**Distance to the site's neighbours and change in volume per atom of point defects in crystals that contain aluminium**

The table lists the distance to the site's neighbours and change in volume per atom of 12 point defects in crystals that contain aluminium. All values were calculated with PBEsol in GPAW.

| crystal | crystal structure | defect | mean distance to neighbours (Å) | change in volume (%) |
|---|---|---|---|---|
| AlW3C2 | P6_3/mmc | 25% In | 3.01 | 1.413 |
| Al | P6_3/mmc | Ge-doped, +2% biaxial strain in the (0001) plane, cell of 36 atoms | 2.88 | 0.245 |
| NbAl3 | I4/mmm | Zn-doped, cell of 36 atoms | 2.80 | -0.170 |
| V3Al | Pm-3n | 12.5% Ga | 2.66 | -0.171 |
| AlMoB | Cmcm | Pb-doped, cell of 30 atoms | 2.55 | 2.610 |
| AlP | zinc blende | Ge-doped, cell of 32 atoms | 2.44 | 0.995 |
| AlGa2As3 | I-4m2 | 6.67% Ge, −1.2% biaxial strain in the (001) plane | 2.43 | 0.254 |
| AlGa4InAs6 | P3m1 | 16.7% S | 2.42 | -0.230 |
| Al5GaAsP5 | Cm | 20% S | 2.40 | -1.123 |
| AlB3P4 | P-4m2 | 25% Se | 2.12 | 4.360 |
| AlBP2 | P-4m2 | Si-doped, cell of 32 atoms | 2.07 | 0.096 |
| ZnAl2SnO6 | P-3m1 | In-doped, cell of 40 atoms | 2.05 | 0.974 |

In this table, the change in volume per atom and the distance to the site's neighbours show no clear relation.